Surface energy and mean nearest-neighbour distance of films that contain antimony

Below are 7 films that contain antimony. Their surface energy and mean nearest-neighbour distance were calculated using MACE-MPA-0+D3(BJ) as implemented in MACE.

| crystal | crystal structure | film | surface energy (J/m²) | mean nearest-neighbour distance (Å) |
|---|---|---|---|---|
| Sr2GaSbO6(100) | I4/m | 5.5 Å | 1.24 | 2.02 |
| AlSb(110) | zinc blende | 6.5 Å | 0.69 | 2.64 |
| In3SbAsP(100) | Imm2 | 6.5 Å | 0.65 | 2.62 |
| Ga2InSbAs2(11-20) | P3m1 | 8.6 Å | 0.64 | 2.52 |
| Al2GaSb3(11-20) | P3m1 | 4.4 Å | 0.64 | 2.64 |
| In5Sb2As3(11-20) | R3m | 6.6 Å | 0.61 | 2.67 |
| InSb(110) | zinc blende | 14.1 Å | 0.58 | 2.82 |

The surface energy generally runs against the mean nearest-neighbour distance: where one is larger, the other is usually lower. Compare AlSb(110) and Ga2InSbAs2(11-20): 2.64 Å against 2.52 Å for the mean nearest-neighbour distance, but 0.69 J/m² against 0.64 J/m² for the surface energy, so the surface energy of AlSb(110) is higher despite its larger mean nearest-neighbour distance. InSb(110) has the largest mean nearest-neighbour distance in the table (2.82 Å), and Sr2GaSbO6(100) the smallest mean nearest-neighbour distance (2.02 Å).